Calculated maximum atomic spin moment and density of states near the Fermi level for crystals of space group I-42m

The maximum atomic spin moment and density of states near the Fermi level of 12 crystals of space group I-42m were computed at the r2SCAN level with VASP. The table below collects the results.

| crystal | max. spin moment of an atom (μB) | DOS within 0.2 eV of the Fermi level (states/eV per atom) |
|---|---|---|
| MnCu2SnSe4 | 4.347 | 0.03 |
| CoCu2SnSe4 | 2.334 | 0.08 |
| CoCu2GeSe4 | 2.334 | 0.09 |
| CoCu2PbSe4 | 2.232 | 0.33 |
| CoCu2GeTe4 | 2.210 | 0.22 |
| CaRu2PbO6 | 1.410 | 0.30 |
| SrRu2PbO6 | 1.407 | 0.28 |
| BaCaRu2O6 | 1.406 | 0.28 |
| BaRu2PbO6 | 1.404 | 0.27 |
| KLaRu2O6 | 1.401 | 0.27 |
| RbV2SbO6 | 1.101 | 0.35 |
| Cu3BiO4 | 0.338 | 0.51 |

At 0.51 states/eV per atom, Cu3BiO4 showed the highest density of states near the Fermi level of the table. MnCu2SnSe4 showed the lowest density of states near the Fermi level, at 0.03 states/eV per atom. Density of states near the Fermi level and maximum atomic spin moment tended to move in opposite directions: where the density of states near the Fermi level was higher, the maximum atomic spin moment was mostly smaller. CoCu2PbSe4 was an exception when compared with BaRu2PbO6. Its density of states near the Fermi level was higher, 0.33 states/eV per atom against 0.27 states/eV per atom, and yet its maximum atomic spin moment was larger, 2.232 μB against 1.404 μB. For CoCu2GeSe4 0.09 states/eV per atom, CoCu2SnSe4 0.08 states/eV per atom, CoCu2PbSe4 0.33 states/eV per atom, in which one element moved down its group, the density of states near the Fermi level did not follow a single direction.